Using PBE as implemented in CP2K, the lattice parameter a and density of 11 crystals of space group I-42d were calculated. The results are shown below.

```
crystal,a (Å),density (g/cm³)
MgSiN2,4.66,3.06
Si2GeN4,6.59,4.21
AgInTe2,6.59,5.62
CuBS2,5.02,4.00
GaCuSe2,5.70,5.26
GeSnN2,5.64,6.06
AlCuSe2,5.68,4.58
InCuSe2,5.89,5.43
LiAgF2,5.26,4.54
AgGaS2,5.79,4.51
GaInN2,4.84,6.33
```

Among these crystals, GaInN2 has the highest density, at 6.33 g/cm³, and MgSiN2 the lowest, at 3.06 g/cm³. In this table, the density and the lattice parameter a show no clear relation to each other.

Volumes from PBE tend to be a little larger than measured, which makes the densities slightly too low.